This table reports the transverse speed of sound, estimated Vickers hardness and longitudinal speed of sound of 14 crystals of four elements, calculated with PET-MAD-S 1.6 using UPET 0.3.1. No calculation is involved in the mean atomic mass, which follows from the composition given by the formula.

```
crystal              mean atomic mass (u)  transverse speed of sound (km/s)  estimated Vickers hardness (GPa)  longitudinal speed of sound (km/s)
Si3Ge2SnC2 (P3m1)                      47                              3.57                                 9                                6.32
Al3Ga2AsP4 (Cm)                        42                              3.74                                 7                                6.44
In4B2As3P3 (Cm)                        67                              2.82                                 6                                5.05
Al2Ga2InN5 (Imm2)                      38                              4.37                                15                                7.74
GaIn5SbAs5 (P3m1)                      95                              2.17                                 4                                4.01
Ga2In2SbP3 (Pm)                        73                              2.57                                 5                                4.63
InBAsP (P-4m2)                         58                              3.07                                 7                                5.55
AlGa2Sb2As (C222_1)                    81                              2.56                                 5                                4.45
AlIn3SbP3 (Amm2)                       73                              2.49                                 4                                4.64
Al3AsPN (P3m1)                         33                              3.82                                 7                                7.03
InBSbAs (R3m)                          81                              2.68                                 6                                4.58
Al2In4SbP5 (Cm)                        66                              2.69                                 5                                4.94
Al2GaIn3N6 (Cm)                        46                              3.80                                13                                6.93
Ga3AsPN (Imm2)                         55                              3.35                                 9                                5.82
```

Moving to entries with a higher longitudinal speed of sound, one usually finds that the transverse speed of sound is higher as well. Compared with InBSbAs, AlIn3SbP3 has a higher longitudinal speed of sound (4.64 km/s vs. 4.58 km/s) and still a lower transverse speed of sound (2.49 km/s vs. 2.68 km/s), contrary to the trend. Averaged over the 6 entries that contain antimony, the transverse speed of sound is 2.53 km/s, whereas the remaining crystals average 3.57 km/s.